Crystals that contain germanium: calculated volume per atom, density, density of states near the Fermi level and formation energy

The volume per atom, density, density of states near the Fermi level and formation energy of 8 crystals that contain germanium were obtained from PBEsol calculations performed with VASP and are collected in the table.

| crystal | volume per atom (Å³) | density (g/cm³) | DOS within 0.2 eV of the Fermi level (states/eV per atom) | formation energy (eV/atom) |
|---|---|---|---|---|
| PtIrGe2 (Pmn2_1) | 15.7 | 14.069 | 0.2 | -0.4637 |
| RuGePb2O6 (I4/m) | 11.8 | 9.602 | 0.5 | -1.2087 |
| GePb2C (Pmn2_1) | 24.3 | 8.530 | 0.2 | 0.9591 |
| LiLaAg4Ge4 (P4mm) | 20.1 | 7.154 | 0.4 | -0.1823 |
| GeSn7 (Cm) | 33.2 | 5.648 | 0.1 | 0.0357 |
| Li2MoGeSe6 (R-3) | 19.6 | 5.555 | 0.5 | -0.3882 |
| VGe2Sn (P-4m2) | 25.3 | 5.173 | 0.7 | 0.5603 |
| ZnGeS2 (R-3m) | 17.5 | 4.806 | 0.1 | -0.3930 |

A higher formation energy is, in most cases, accompanied by a larger volume per atom. A departure from this tendency is seen for GePb2C and GeSn7. Although the formation energy of GePb2C (0.9591 eV/atom) is higher than that of GeSn7 (0.0357 eV/atom), its volume per atom is smaller, at 24.3 Å³ against 33.2 Å³. Of all entries, GeSn7 has the largest volume per atom and RuGePb2O6 the smallest, with 33.2 Å³ and 11.8 Å³ respectively.